Calculated outward shift of the neighbours and defect formation energy of 12 germanium vacancies in crystals that contain germanium (PBEsol, VASP 6.6.1).

```
crystal	crystal structure	defect	mean outward shift of neighbours (Å)	defect formation energy (eV)
GeO2	P3_121	Ge vacancy, cell of 26 atoms	-0.210	12.02
SiGe3O8	C2/m	Ge vacancy (site 2 of 2), cell of 35 atoms	0.095	11.38
Si3Ge3N8	P-6	Ge vacancy, cell of 27 atoms	0.025	9.52
Si5Ge2	R3m	Ge vacancy (site 4 of 4), cell of 41 atoms	-0.394	3.19
Ru4Si3Ge	R3	Ge vacancy, cell of 31 atoms	-0.064	2.54
Si6GeSn	P-42m	Ge vacancy, cell of 31 atoms	-0.322	2.48
Si7Ge8Sn	Pm	Ge vacancy (site 5 of 8), cell of 31 atoms	-0.607	2.32
Si3Ge4Sn3	R3m	Ge vacancy (next to 3 Ge and 1 Sn), cell of 29 atoms	-0.349	2.29
GeSn	P-3m1	Ge vacancy (next to 1 Ge and 3 Sn), cell of 31 atoms	-0.373	1.49
Si2GeC	Pm	Ge vacancy (site 1 of 2), cell of 31 atoms	0.179	1.38
GeTe	R3m	Ge vacancy, cell of 31 atoms	-0.024	0.53
Ge3Sn2Te2Se3	Cm	Ge vacancy (site 1 of 3), cell of 29 atoms	0.023	0.50
```

The outward shift of the neighbours ranges from −0.607 Å for the Ge vacancy in Si7Ge8Sn to 0.179 Å for the Ge vacancy in Si2GeC. Across the table, outward shift of the neighbours and defect formation energy vary without a clear relation. The 5 crystals that contain tin have a mean outward shift of the neighbours of −0.326 Å, the others one of −0.056 Å.

Only neutral defects are considered, and atoms are exchanged with the pure elements.